Using PBEsol in SIESTA 5.4.2, the formation energy, density and volume per atom were calculated for 8 crystals that contain hafnium, and the results are tabulated below. Unlike the other columns, the mean atomic mass comes from the formula alone.

```json
[
  {"crystal": "HfTiO2 (P-6)", "mean atomic mass (u)": 64.6, "formation energy (eV/atom)": -2.8495, "density (g/cm³)": 9.54, "volume per atom (Å³)": 11.24},
  {"crystal": "HfTa2C3 (Cmmm)", "mean atomic mass (u)": 96.1, "formation energy (eV/atom)": -0.8573, "density (g/cm³)": 14.06, "volume per atom (Å³)": 11.34},
  {"crystal": "ZrHfN2 (R-3m)", "mean atomic mass (u)": 74.4, "formation energy (eV/atom)": -2.1996, "density (g/cm³)": 10.61, "volume per atom (Å³)": 11.65},
  {"crystal": "Ba2CaZr2HfO9 (Amm2)", "mean atomic mass (u)": 54.6, "formation energy (eV/atom)": -3.5642, "density (g/cm³)": 6.35, "volume per atom (Å³)": 14.29},
  {"crystal": "HfTiW2Si4 (Pmm2)", "mean atomic mass (u)": 88.3, "formation energy (eV/atom)": -0.3181, "density (g/cm³)": 9.59, "volume per atom (Å³)": 15.30},
  {"crystal": "HfVF6 (Fm-3m)", "mean atomic mass (u)": 42.9, "formation energy (eV/atom)": -3.4304, "density (g/cm³)": 4.36, "volume per atom (Å³)": 16.35},
  {"crystal": "HfAlPd2 (P6_3/mmc)", "mean atomic mass (u)": 104.6, "formation energy (eV/atom)": -0.8427, "density (g/cm³)": 10.47, "volume per atom (Å³)": 16.59},
  {"crystal": "Hf2Pd (I4/mmm)", "mean atomic mass (u)": 154.5, "formation energy (eV/atom)": -0.5332, "density (g/cm³)": 13.66, "volume per atom (Å³)": 18.78}
]
```

HfTiW2Si4 has the highest formation energy (−0.3181 eV/atom), while Ba2CaZr2HfO9 has the lowest formation energy (−3.5642 eV/atom). The formation energy and the mean atomic mass broadly move together: crystals with a higher formation energy generally have a higher mean atomic mass. For HfTiW2Si4 and HfAlPd2 the order is different: HfTiW2Si4 has the higher formation energy (−0.3181 eV/atom versus −0.8427 eV/atom), while its mean atomic mass (88.3 u) is lower than that of HfAlPd2 (104.6 u).